Band gaps of crystals that contain iodine

For 13 crystals that contain iodine, I ran LDA calculations in FLEUR MaX-R8.1 and collected the band gaps in the table below. Before these calculations, the structures had been relaxed with r2SCAN. The mean atomic mass follows from the formula alone and was not computed.

| crystal | structure | mean atomic mass (u) | band gap (eV) |
|---|---|---|---|
| CsPbI3 | cubic perovskite | 144 | 1.3 |
| InPbI3 | Cmcm | 141 | 1.8 |
| CsSnI3 | cubic perovskite | 126 | 0.4 |
| Cs2AgSbI6 | Fm-3m | 126 | 0.3 |
| Cs2AgBiI4Br2 | I4/mmm | 125 | 0.8 |
| KGeI3 | cubic perovskite | 98 | 0.4 |
| BaIF | P4/nmm | 94 | 3.9 |
| KCaI3 | P4/mbm | 92 | 3.3 |
| ScBi2S4I | P4/mmm | 90 | 0.0 |
| Cu4I3Cl | P-43m | 84 | 0.8 |
| KI | CsCl type | 83 | 3.0 |
| NaI | rock salt | 75 | 3.4 |
| ScSb2S4I | P4/mmm | 68 | 0.0 |

There is no clear trend between the mean atomic mass and the band gap here. Keep in mind that LDA usually gives band gaps smaller than the measured values.